We ran revPBE calculations in FLEUR for 13 crystals that contain tantalum. The table shows the resulting densities of states near the Fermi level. All calculations start from structures relaxed with PBEsol. Note on the mass column: these values come from the formulas, not from the calculations.

<table>
<tr><th>crystal</th><th>structure</th><th>DOS within 0.2 eV of the Fermi level (states/eV per atom)</th><th>mean atomic mass (u)</th></tr>
<tr><td>TaW2N3</td><td>Amm2</td><td>0.446</td><td>98.4</td></tr>
<tr><td>Ca2TiTaO6</td><td>I4/m</td><td>0.250</td><td>40.5</td></tr>
<tr><td>TiTaMo2</td><td>Cmm2</td><td>1.091</td><td>105.2</td></tr>
<tr><td>TaWMo2</td><td>Cmm2</td><td>0.443</td><td>139.2</td></tr>
<tr><td>TiTaMo</td><td>I4mm</td><td>1.397</td><td>108.3</td></tr>
<tr><td>TaSi</td><td>NiAs type</td><td>0.451</td><td>104.5</td></tr>
<tr><td>Ta3NbC4</td><td>P4/mmm</td><td>0.308</td><td>85.5</td></tr>
<tr><td>Ta2Co3Si4</td><td>P-3m1</td><td>0.443</td><td>72.3</td></tr>
<tr><td>TiTaPb2O6</td><td>I4/m</td><td>0.296</td><td>73.9</td></tr>
<tr><td>TaN</td><td>WC type</td><td>0.033</td><td>97.5</td></tr>
<tr><td>TaNbW2</td><td>P2/m</td><td>0.686</td><td>160.4</td></tr>
<tr><td>TaMnSi2Pb2</td><td>C2/m</td><td>0.579</td><td>117.7</td></tr>
<tr><td>TaNb2CN2</td><td>Immm</td><td>0.427</td><td>67.8</td></tr>
</table>

Where the density of states near the Fermi level is higher, the mean atomic mass is usually higher too. An example against the trend: TaNb2CN2 has a density of states near the Fermi level of 0.427 states/eV per atom, TaN one of 0.033 states/eV per atom. The mean atomic mass of TaNb2CN2 is 67.8 u, which is lower than 97.5 u for TaN. Among the entries, 3 contain molybdenum. Their density of states near the Fermi level averages 0.977 states/eV per atom, while the other crystals average 0.392 states/eV per atom. Of all entries, TiTaMo has the highest density of states near the Fermi level, 1.397 states/eV per atom. TaN has the lowest one, 0.033 states/eV per atom.